**How films with (11-20) faces that contain arsenic compare in mean nearest-neighbour distance, band gap and electron affinity**

Here are 13 films with (11-20) faces that contain arsenic with their mean nearest-neighbour distance, band gap and electron affinity. Every value comes from a PBE calculation run in VASP.

| crystal | crystal structure | film | mean nearest-neighbour distance (Å) | band gap (eV) | electron affinity (eV) |
|---|---|---|---|---|---|
| Ga3B2SbAs4(11-20) | R3m | 3.9 Å | 2.24 | 1.29 | 4.0 |
| Al3GaSb3As(11-20) | R3m | 8.6 Å | 2.60 | 0.83 | 4.0 |
| Al2In3SbAs4(11-20) | R3m | 6.5 Å | 2.58 | 0.44 | 4.6 |
| AlGa4As5(11-20) | R3m | 4.1 Å | 2.43 | 1.64 | 3.7 |
| Al4AsP3(11-20) | R3m | 9.8 Å | 2.37 | 0.94 | 4.6 |
| Al3SbAs2(11-20) | P3m1 | 8.3 Å | 2.50 | 0.93 | 4.2 |
| In2AsP(11-20) | P3m1 | 8.6 Å | 2.58 | 1.19 | 4.0 |
| Al4GaAs5(11-20) | R3m | 6.1 Å | 2.47 | 0.34 | 5.0 |
| Al2Ga3Sb3As2(11-20) | R3m | 6.4 Å | 2.58 | 0.20 | 4.7 |
| Al3Ga2As5(11-20) | R3m | 6.1 Å | 2.47 | 0.33 | 4.9 |
| Al5AsP4(11-20) | R3m | 7.9 Å | 2.36 | 1.33 | 4.3 |
| In2SbAs(11-20) | P3m1 | 9.1 Å | 2.71 | 0.87 | 4.0 |
| Al2SbAs(11-20) | P3m1 | 6.3 Å | 2.52 | 0.59 | 4.5 |

- Crystals with a larger electron affinity tend to have a smaller band gap, though not in every case.
- Not every crystal fits. Al5AsP4(11-20) has an electron affinity of 4.3 eV and Al3GaSb3As(11-20) one of 4.0 eV, so the electron affinity of Al5AsP4(11-20) is larger. Yet the band gap of Al5AsP4(11-20) is larger: 1.33 eV against 0.83 eV.
- The 10 crystals that contain aluminium have a mean electron affinity of 4.5 eV, compared with 4.0 eV for the rest.